## Crystals of space group C2/m and their volume per atom, formation energy and density

We report the volume per atom, formation energy and density of 13 crystals of space group C2/m. The values were obtained from PBE calculations in GPAW 26.7.0.

```
crystal     volume per atom (Å³)  formation energy (eV/atom)  density (g/cm³)
Si3Ge2                    21.744                      0.0169             3.51
Al5Ni                     14.997                     −0.1515             3.57
Si2Sn                     24.978                      0.1021             3.88
TiZnO3                    11.717                     −2.3201             4.57
ZrTiZn2O6                 12.786                     −2.4314             4.75
Cu7AgO4                   14.068                     −0.3422             6.07
Cd8Se5S3                  22.416                     −0.4870             6.44
Ni3Se4                    16.846                     −0.2756             6.93
Cu5AuSn6                  20.061                     −0.0570             8.46
Ti3Ta2NbC6                10.734                     −0.8127             8.64
Ta3V2C5                   10.495                     −0.5469            11.15
TiNi2Pt2Mo                14.064                     −0.4450            12.82
FeCoW4B4                  10.362                     −0.4477            14.32
```

A higher formation energy generally goes with a larger volume per atom, although not in every case. Al5Ni and Cd8Se5S3 run against this tendency. Al5Ni has the higher formation energy of the two (−0.1515 eV/atom against −0.4870 eV/atom), yet its volume per atom is smaller (14.997 Å³ against 22.416 Å³).

Another counterexample is FeCoW4B4. Although its formation energy (−0.4477 eV/atom) is higher than that of ZrTiZn2O6 (−2.4314 eV/atom), its volume per atom (10.362 Å³) is smaller than that of ZrTiZn2O6 (12.786 Å³). The formation energy is highest for Si2Sn and lowest for ZrTiZn2O6. For the 3 crystals that contain oxygen, the mean formation energy is −1.6979 eV/atom. The remaining crystals average −0.3104 eV/atom.